**Work function, surface energy and band gap of films that contain tellurium**

The table below lists the work function, surface energy and band gap of 14 films that contain tellurium, calculated with PBEsol in Quantum ESPRESSO.

| crystal | crystal structure | film | work function (eV) | surface energy (J/m²) | band gap (eV) |
|---|---|---|---|---|---|
| ZrGeTe(100) | P4/nmm | 3.9 Å | 4.459 | 0.95 | 0.0 |
| TaNbTe8(100) | P422 | 6.5 Å | 4.628 | 0.17 | 0.0 |
| PbTe(110) | rock salt | 6.8 Å | 4.482 | 0.52 | 0.0 |
| TeSe(100) | C2 | 11.1 Å | 5.240 | 0.46 | 0.0 |
| FeTe(11-20) | NiAs type | 4.0 Å | 4.885 | 0.65 | 0.0 |
| PdTe(10-10) | NiAs type | 3.6 Å | 4.703 | 0.49 | 0.0 |
| ReTe2(001) | Pa-3 | 6.5 Å | 4.016 | 0.29 | 0.0 |
| RhTe2(11-20) | CdI2 type | 9.8 Å | 4.871 | 0.94 | 0.0 |
| ZrMoTe8(100) | P422 | 19.4 Å | 4.862 | 0.25 | 0.0 |
| HgTe(100) | I-4m2 | 5.9 Å | 5.010 | 0.17 | 0.0 |
| Sb2Te3(100) | Immm | 8.6 Å | 4.408 | 0.31 | 0.0 |
| NiTe(10-10) | NiAs type | 13.8 Å | 4.660 | 0.64 | 0.0 |
| Pt2Te2SeS(11-20) | P3m1 | 5.8 Å | 5.128 | 0.87 | 0.0 |
| CrTe(11-20) | NiAs type | 4.0 Å | 4.231 | 0.48 | 0.0 |

Across these crystals, the surface energy gave no useful indication of the work function.